# Comparison of bismuth-doped crystals by maximum atomic spin moment and maximum gap near the Fermi level

For 6 bismuth-doped crystals, the maximum atomic spin moment and maximum gap near the Fermi level given below were calculated with LDA in SIESTA. The crystal structures had been relaxed beforehand with r2SCAN.

```
crystal,crystal structure,defect,max. spin moment of an atom (μB),max. gap near the Fermi level (eV)
MnS,I-4m2,"Bi-doped, cell of 32 atoms",4.06,0.773
MgVO3,Cmcm,"Bi-doped, cell of 40 atoms",1.01,1.507
SiO2,C2/c,"Bi-doped, cell of 24 atoms",0.25,3.957
Y2Si2O7,P2_1/m,"Bi-doped, cell of 44 atoms",0.23,3.469
ZrO2,P2_1/c,"Bi-doped, cell of 48 atoms",0.18,2.506
ZrTiP2Cl2,–,"Bi-doped, sheet, cell of 36 atoms",0.14,0.707
```

The smallest maximum gap near the Fermi level, 0.707 eV, belongs to Bi-doped ZrTiP2Cl2, and the largest, 3.957 eV, to Bi-doped SiO2. Across the table, the maximum gap near the Fermi level varies without evident dependence on the maximum atomic spin moment.